### Computed density of states near the Fermi level and degree of spin polarisation near the Fermi level: crystals that contain rhenium

Using FLEUR MaX-R8.1 with PBEsol, we computed density of states near the Fermi level and degree of spin polarisation near the Fermi level for 9 crystals that contain rhenium. The values follow. Unlike the other columns, the mean atomic mass follows from the formula alone.

| crystal | DOS within 0.2 eV of the Fermi level (states/eV per atom) | mean atomic mass (u) | degree of spin polarisation (%) |
|---|---|---|---|
| Sr2VReS6 (Fm-3m) | 0.52 | 60 | 23.8 |
| PtReSb (half-Heusler) | 1.47 | 168 | 5.9 |
| LiReBiSb (I4/mmm) | 0.73 | 131 | 3.9 |
| MnGa2Pt4Re (R-3m) | 0.76 | 145 | 3.8 |
| Sr2VReO6 (Fm-3m) | 0.42 | 51 | 2.8 |
| Mn3In2Re3C2 (P4mm) | 0.95 | 98 | 2.4 |
| Ga2NiPt4Re (R-3m) | 0.92 | 146 | 2.2 |
| Mn3In2Re3C2 (Pmmm) | 0.83 | 98 | 0.4 |
| Pt2Re2SnSb (R3m) | 1.08 | 167 | 0.2 |

PtReSb shows the highest density of states near the Fermi level here (1.47 states/eV per atom), while Sr2VReO6 shows the lowest (0.42 states/eV per atom). Crystals whose mean atomic mass is higher tend to have a higher density of states near the Fermi level as well. This does not hold for MnGa2Pt4Re and Mn3In2Re3C2 (P4mm). Although MnGa2Pt4Re has the higher mean atomic mass (145 u against 98 u), its density of states near the Fermi level of 0.76 states/eV per atom is lower than the 0.95 states/eV per atom of Mn3In2Re3C2 (P4mm). The 4 crystals that contain platinum have a mean density of states near the Fermi level of 1.06 states/eV per atom, the others one of 0.69 states/eV per atom. Such calculations do not establish that each crystal can be made, and some of them exist only on paper.